The following table gathers calculated values of the Poisson's ratio, formation energy and elastic constant C11 for 7 crystals of space group R3m that contain sulfur. All of them come from r2SCAN calculations carried out in VASP 6.6.1.

| crystal | Poisson's ratio | formation energy (eV/atom) | C11 (GPa) |
|---|---|---|---|
| MgHg3Se2S2 | 0.371 | -0.544 | 78 |
| AgSbS2 | 0.421 | -0.145 | 82 |
| MgCd3Se2S2 | 0.362 | -0.962 | 83 |
| ScCdPS | 0.395 | -1.026 | 84 |
| GaHgSbS | 0.289 | -0.286 | 88 |
| InCdPS | 0.324 | -0.574 | 107 |
| AlCdPS | 0.309 | -0.781 | 123 |

On the whole, the elastic constant C11 is lower in crystals whose Poisson's ratio is higher, although not in every case. Compare AgSbS2 with MgHg3Se2S2. Although AgSbS2 has the higher Poisson's ratio (0.421 versus 0.371), its elastic constant C11 of 82 GPa is higher than that of MgHg3Se2S2, which is 78 GPa. Whether every crystal listed here can be made is not something these calculations can answer, and some are known only on paper.